Calculated with PBEsol in SIESTA, the density, mean nearest-neighbour distance and minimum direct gap of 8 crystals of space group Pa-3 are set out below. Mean atomic masses are taken from the formulae and do not come from the calculations.

```
crystal	density (g/cm³)	mean nearest-neighbour distance (Å)	minimum direct gap (eV)	mean atomic mass (u)
MgTe2	5.32	2.8519	0.987	93.17
HfO2	10.35	2.0950	4.379	70.16
RuS2	6.24	2.2566	0.677	55.06
GaP	4.47	2.3383	0.247	50.35
SnSe2O6	4.42	1.8099	2.494	41.41
GeN2	6.38	1.6439	2.741	33.55
MgF2	3.35	2.0330	6.636	20.77
MgH2	1.59	1.9625	3.394	8.77
```

Where the mean atomic mass is higher, the mean nearest-neighbour distance is generally larger too. The tendency does not hold for HfO2 and GaP. Here the crystal with the higher mean atomic mass, HfO2 (70.16 u against 50.35 u), has the smaller mean nearest-neighbour distance (2.0950 Å against 2.3383 Å). Of the crystals listed, MgTe2 has the largest mean nearest-neighbour distance (2.8519 Å) and GeN2 the smallest mean nearest-neighbour distance (1.6439 Å).